The table lists the change in volume per atom, distance to the site's neighbours and maximum gap near the Fermi level of 13 point defects in crystals that contain oxygen, calculated with PBEsol in the unnamed plane-wave code.

| crystal | crystal structure | defect | change in volume (%) | mean distance to neighbours (Å) | max. gap near the Fermi level (eV) |
|---|---|---|---|---|---|
| Si2CO6 | C2 | 16.7% B | 1.2 | 1.4518 | 6.0 |
| MgAl2O4 | Cmcm | 2.5% S | 2.7 | 2.2045 | 4.4 |
| Al2O3 | R-3c | Nb-doped, cell of 70 atoms | 1.7 | 2.0904 | 4.3 |
| MgSiO3 | Cmcm | 25% Bi | 27.5 | 2.3726 | 3.5 |
| SiO2 | P3_221 | 16.7% Au | 2.4 | 1.9561 | 2.3 |
| TiO2 | I4_1/amd | 5% H | -0.1 | 2.0393 | 2.3 |
| ScGaIn2O6 | R3 | Si-doped, cell of 40 atoms | -0.9 | 1.8459 | 2.3 |
| CaGe2O5 | P-1 | 10% Se | 8.8 | 2.3803 | 1.8 |
| Cd2H2BrClO2 | P3m1 | 11.1% S | -0.3 | 2.7234 | 1.2 |
| WO3 | P4/nmm | 12.5% Hf | 2.5 | 2.0202 | 1.1 |
| ZrTiPb2O6 | Pmm2 | In-doped, cell of 40 atoms | -0.1 | 2.6394 | 0.8 |
| WMoO6 | P4cc | F-doped, cell of 32 atoms | 2.0 | 1.9951 | 0.4 |
| AuO | P2_1/c | S-doped, cell of 32 atoms | 2.0 | 2.2596 | 0.2 |

Among the crystals listed, MgSiO3 with 25% Bi has the largest change in volume per atom (27.5 %) and Si-doped ScGaIn2O6 the smallest (-0.9 %). For these crystals, change in volume per atom and distance to the site's neighbours vary largely independently of one another. Averaged over the 3 crystals that contain silicon, the change in volume per atom is 10.4 %. For the remaining crystals the mean is 1.8 %.